Here are 12 crystals of space group P4_2/mnm. For each one the table gives the minimum optical phonon frequency, band gap and mean nearest-neighbour distance. These are calculated values, from PBEsol runs in VASP.

| crystal | min. optical phonon at Γ (cm⁻¹) | band gap (eV) | mean nearest-neighbour distance (Å) |
|---|---|---|---|
| MgNb2O6 | -90 | 2.2 | 1.986 |
| NiO | 55 | 0.0 | 1.874 |
| TiSe2 | 29 | 0.0 | 2.470 |
| MgTa2O6 | 38 | 2.9 | 1.991 |
| BaO | 29 | 1.5 | 2.545 |
| GaN | 77 | 1.9 | 1.916 |
| InP | 18 | 0.7 | 2.527 |
| Li2PtF6 | 48 | 2.4 | 1.962 |
| TiS2 | 53 | 0.0 | 2.348 |
| WS2 | -60 | 0.0 | 2.356 |
| MgAs2O6 | 94 | 0.7 | 1.867 |
| WO2 | 136 | 0.0 | 1.968 |

Of all the crystals here, BaO has the largest mean nearest-neighbour distance: 2.545 Å. At the other end sits MgAs2O6, with 1.867 Å. On the whole, a crystal with a larger mean nearest-neighbour distance has a lower minimum optical phonon frequency. This is a tendency, not a law. TiSe2 is an exception. Its mean nearest-neighbour distance is larger than that of MgNb2O6 (2.470 Å against 1.986 Å). Yet its minimum optical phonon frequency is higher: 29 cm⁻¹ against -90 cm⁻¹. Likewise, compare WO2 with NiO. With 1.968 Å, WO2 has the larger mean nearest-neighbour distance, while NiO has 1.874 Å. Still, the minimum optical phonon frequency of WO2 is higher: 136 cm⁻¹, whereas NiO has 55 cm⁻¹. MgNb2O6 has a mean nearest-neighbour distance of 1.986 Å, and MgTa2O6 one of 1.991 Å. That is nearly the same. Yet the minimum optical phonon frequency is -90 cm⁻¹ for MgNb2O6 and 38 cm⁻¹ for MgTa2O6.

Read the minus signs with care. A negative entry here is an imaginary frequency, and it tells us that the structure is unstable as it stands.